Exercise: maximum atomic spin moment and gap between filled and empty levels for a set of point defects in crystals that contain oxygen

For this exercise, the maximum atomic spin moment and gap between filled and empty levels of 10 point defects in crystals that contain oxygen were calculated with PBE0, using VASP 6.6.1, and collected in the table below. The structures used here had first been relaxed with a different method, r2SCAN.

| crystal | crystal structure | defect | max. spin moment of an atom (μB) | gap between filled and empty levels (eV) |
|---|---|---|---|---|
| K3NbO8 | I-42m | 16.7% Ca | 0.458 | 0.00 |
| SrTiO3 | cubic perovskite | Ir-doped, cell of 40 atoms | 0.673 | 1.63 |
| MgNiO2 | R-3m | H interstitial, cell of 29 atoms | 1.699 | 3.82 |
| Mg2TiSiO6 | R3 | Mg-on-Ti antisite, cell of 40 atoms | 0.339 | 0.00 |
| Zn2CdO3 | R3 | P-doped, cell of 24 atoms | 0.298 | 0.00 |
| LiSiBO4 | I-4 | Ni-doped, cell of 35 atoms | 2.068 | 4.39 |
| BPO4 | I-4 | Si-doped, cell of 30 atoms | 0.268 | 1.92 |
| BaTiO3 | Pm | O vacancy (next to 1 Ti), cell of 29 atoms | 0.266 | 0.00 |
| TiGeO4 | I4_1/a | V-doped, cell of 24 atoms | 1.025 | 3.68 |
| MgZrTiO5 | Amm2 | 5% N | 0.551 | 3.21 |

A useful comparison was that of Si-doped BPO4 with the O vacancy in BaTiO3. Their maximum atomic spin moments of 0.268 μB and 0.266 μB were almost equal, while their gaps between filled and empty levels of 1.92 eV and 0.00 eV were not. On the whole, the gap between filled and empty levels was larger where the maximum atomic spin moment was larger. Comparing K3NbO8 with 16.7% Ca with Si-doped BPO4 gave a counterexample. The maximum atomic spin moment of K3NbO8 with 16.7% Ca, 0.458 μB, was larger than that of Si-doped BPO4, 0.268 μB, whereas its gap between filled and empty levels, 0.00 eV, was smaller than the 1.92 eV found for Si-doped BPO4.